### Crystals that contain gold: band gap and effective electron mass

For 7 crystals that contain gold we compute the band gap and effective electron mass with PBEsol, using FLEUR MaX-R8.1, and collect the results in the table below. Before these calculations, we relax the crystal structures with r2SCAN. The column of mean atomic masses follows from the formulas and owes nothing to the calculations. Measured band gaps usually exceed those that PBEsol gives.

<table>
<tr><th>crystal</th><th>structure</th><th>mean atomic mass (u)</th><th>band gap (eV)</th><th>electron mass (mₑ)</th></tr>
<tr><td>CsAu3Te2</td><td>P-3m1</td><td>163.2</td><td>2.0</td><td>0.296</td></tr>
<tr><td>ZrAlAu</td><td>half-Heusler</td><td>105.1</td><td>0.5</td><td>0.308</td></tr>
<tr><td>HfAlAu</td><td>half-Heusler</td><td>134.1</td><td>0.6</td><td>0.315</td></tr>
<tr><td>HfGaAu</td><td>half-Heusler</td><td>148.4</td><td>0.6</td><td>0.365</td></tr>
<tr><td>ZrGaAu</td><td>half-Heusler</td><td>119.3</td><td>0.6</td><td>0.370</td></tr>
<tr><td>TiAlAu</td><td>half-Heusler</td><td>90.6</td><td>0.7</td><td>0.606</td></tr>
<tr><td>TiGaAu</td><td>half-Heusler</td><td>104.9</td><td>0.6</td><td>0.698</td></tr>
</table>

TiGaAu shows the largest effective electron mass in the table (0.698 mₑ), while CsAu3Te2 shows the smallest (0.296 mₑ). As a rule, though not without exception, the crystals with the higher mean atomic mass show the smaller effective electron mass.

HfGaAu and ZrAlAu depart from the trend. With a mean atomic mass of 148.4 u, HfGaAu exceeds ZrAlAu (105.1 u), yet the effective electron mass of HfGaAu, 0.365 mₑ, is larger than that of ZrAlAu, 0.308 mₑ. The series TiGaAu 0.698 mₑ, ZrGaAu 0.370 mₑ, HfGaAu 0.365 mₑ changes only one element, moving down its group, and the effective electron mass drops at each step.